This memo covers 15 crystals of four elements. Their mean nearest-neighbour distance and density come from PBEsol calculations run in VASP 6.6.1 and are given in the table that follows.

```
crystal,structure,mean nearest-neighbour distance (Å),density (g/cm³)
Cs2ScTlCl6,Fm-3m,2.8031,3.700
CuAgAu4Sn6,P3m1,2.7440,10.631
LiYInP2,Pmmm,2.6184,4.869
Li4ZnRh2Pb,R3m,2.5518,7.302
Mn2Al4CoCu,Pmmm,2.5025,5.737
ZnCdAsBr,R3m,2.4921,4.896
Ga2AgAsSe2,I-4m2,2.4712,5.573
Al6GaBAs8,P3m1,2.3831,4.013
La2MoGeN4,P-6m2,2.3254,7.537
Sc3BiS2O4,Amm2,2.2660,5.324
Hf2Mo2CN3,P3m1,2.2047,11.506
NaLaZr2O6,Pmma,2.1486,5.464
W2TeS6O3,Cmmm,2.1302,4.537
ScZr2TlO6,Amm2,2.0210,4.582
CrOsW2O12,Imm2,1.8083,6.321
```

No clear trend links density to mean nearest-neighbour distance in this set of crystals. For the 3 crystals that contain scandium, the mean density comes to 4.535 g/cm³. For all others it comes to 6.532 g/cm³.